### Crystals of space group Fmmm and their densities of states near the Fermi level

Calculations with WC in SIESTA 5.4.2 provided the densities of states near the Fermi level for the 8 crystals of space group Fmmm in the following table. The mean atomic mass is not a result of the calculations but follows directly from the formula.

| crystal | mean atomic mass (u) | DOS within 0.2 eV of the Fermi level (states/eV per atom) |
|---|---|---|
| AgW2 | 158.5 | 0.7 |
| TaReB | 126.0 | 0.6 |
| TaMo4 | 113.0 | 0.5 |
| NbReB | 96.6 | 0.7 |
| NbMo4 | 95.3 | 0.5 |
| TiMo4 | 86.3 | 0.8 |
| TiReB | 81.6 | 0.4 |
| Rb2Cu3S4 | 54.4 | 0.9 |

Of all entries, Rb2Cu3S4 has the highest density of states near the Fermi level (0.9 states/eV per atom) and TiReB the lowest (0.4 states/eV per atom). Between mean atomic mass and density of states near the Fermi level, the table shows no evident trend.